Calculated linear thermal expansion coefficient at 300 K, heat capacity at 300 K, volume per atom and shear modulus are tabulated for 8 crystals that contain scandium. Calculations were done with PBEsol in VASP 6.6.1.

| crystal | linear thermal expansion at 300 K (×10⁻⁶/K) | isobaric heat capacity at 300 K (J/(K·mol of atoms)) | volume per atom (Å³) | shear modulus (GPa) |
|---|---|---|---|---|
| ScAl3N4 (Cm) | 3.1 | 16.38 | 11.3 | 81.05 |
| YScP2O8 (I-4m2) | 5.3 | 16.67 | 11.2 | 71.23 |
| ScAl3N4 (Pm-3m) | 8.9 | 18.02 | 9.2 | 195.15 |
| ScHfN2 (P4/mmm) | 6.2 | 19.27 | 11.2 | 190.41 |
| Sc4CuRu3 (Im-3m) | 9.8 | 24.09 | 16.0 | 59.43 |
| ScPt3 (Cu3Au type) | 8.7 | 24.58 | 15.4 | 109.00 |
| ScAlIn2 (P4/mmm) | 17.2 | 24.75 | 20.2 | 39.03 |
| ScPd2Sn (Heusler) | 15.1 | 25.27 | 17.1 | 35.59 |

ScAlIn2 has the largest volume per atom in the table, at 20.2 Å³. ScAl3N4 (Pm-3m) has the smallest, at 9.2 Å³. Where the shear modulus is higher, the volume per atom is usually smaller. The trend is not followed by ScPt3 and YScP2O8. The shear modulus of ScPt3 is higher (109.00 GPa, against 71.23 GPa for YScP2O8), while the volume per atom of ScPt3, at 15.4 Å³, is larger than the 11.2 Å³ of YScP2O8. A mean volume per atom of 10.6 Å³ is found for the 3 crystals that contain nitrogen, against 16.0 Å³ for the rest.